This section reports the degree of spin polarisation near the Fermi level and Fermi velocity of 9 crystals of three elements. The values were calculated with the unnamed plane-wave code, using r2SCAN. The geometries were taken from an earlier relaxation with PBEsol.

```
crystal            degree of spin polarisation (%)  mean Fermi velocity (×10⁵ m/s)
LiMnPd2 (Heusler)                              4.2                           9.151
CoCuAg2 (P4/mmm)                              33.9                           5.620
CoCu2Ag (P-6m2)                               41.7                           5.428
CoNiRu2 (Pmmm)                                10.7                           3.877
Ta2CoRu (P4/mmm)                              12.5                           3.828
CoNiPd (P3m1)                                 71.8                           3.479
Co2CuW (P3m1)                                 44.2                           3.122
VCo2Sn (Heusler)                             100.0                           1.729
CdCoO2 (R-3m)                                 99.0                           0.638
```

The degrees of spin polarisation near the Fermi level roughly run against the Fermi velocities, with the lower degrees of spin polarisation near the Fermi level found mostly among the crystals of higher Fermi velocity. This does not hold for CoCuAg2 compared with CoNiRu2. With a higher Fermi velocity, 5.620 ×10⁵ m/s versus 3.877 ×10⁵ m/s, CoCuAg2 nonetheless has a higher degree of spin polarisation near the Fermi level, 33.9 % versus 10.7 %. The lowest degree of spin polarisation near the Fermi level was calculated for LiMnPd2, 4.2 %, whereas VCo2Sn reaches the highest degree of spin polarisation near the Fermi level in the set, 100.0 %.